For 14 crystals of space group Cmc2_1, the band gaps were calculated with mBJ using VASP. The results are collected in the following table. Prior to these calculations, all structures were relaxed with PBE. The column for mean atomic mass is computed from the formula of each crystal and is independent of the method used.

| crystal | mean atomic mass (u) | band gap (eV) |
|---|---|---|
| GePbO2 | 78 | 2.28 |
| Rb2PbO3 | 71 | 2.55 |
| Bi2SiO5 | 66 | 3.82 |
| GaIn2P3 | 65 | 1.80 |
| Ga2InP3 | 58 | 2.08 |
| K3BiS4 | 57 | 1.95 |
| ScTaO4 | 48 | 4.61 |
| TaAlO4 | 45 | 4.42 |
| ZnGeO2 | 43 | 2.56 |
| Sc2HfGeO7 | 41 | 2.96 |
| CsAlH4 | 27 | 4.90 |
| Mg2ZnO3 | 27 | 4.41 |
| Si2N2O | 20 | 6.64 |
| SrMgH4 | 19 | 4.55 |

The largest band gap in the table belongs to Si2N2O (6.64 eV), the smallest to GaIn2P3 (1.80 eV). There is a general tendency for the mean atomic mass to be lower in crystals with a larger band gap. The tendency does not hold for GePbO2 and GaIn2P3: with 2.28 eV the band gap of GePbO2 is larger than the 1.80 eV of GaIn2P3, while the mean atomic mass of GePbO2, 78 u, is higher than that of GaIn2P3, 65 u. Rb2PbO3 and ZnGeO2 differ little in band gap, with 2.55 eV and 2.56 eV respectively, but considerably in mean atomic mass, with 71 u and 43 u.